For this exercise we take 7 crystals of space group P1 that contain phosphorus and tabulate their band gap, density and mean nearest-neighbour distance, values that were calculated with PBEsol using VASP 6.6.1.

```
crystal        band gap (eV)  density (g/cm³)  mean nearest-neighbour distance (Å)
Al3Ga2InAs3P3            1.1            4.044                                 2.41
TaNbP2                   0.0            8.992                                 2.51
AlGa3InBP6               1.1            3.949                                 2.21
In5SbAs3P                0.0            5.477                                 2.62
BPS3O                    2.5            2.542                                 1.72
Cd2SiGeAs2P2             0.7            4.866                                 2.37
Ta3Nb3P4N2               0.0            9.644                                 2.38
```

Of all the crystals in the table, Ta3Nb3P4N2 has the highest density, 9.644 g/cm³, and BPS3O the lowest, 2.542 g/cm³. The density and the band gap tend to move in opposite directions: where the density is higher, the band gap is usually smaller.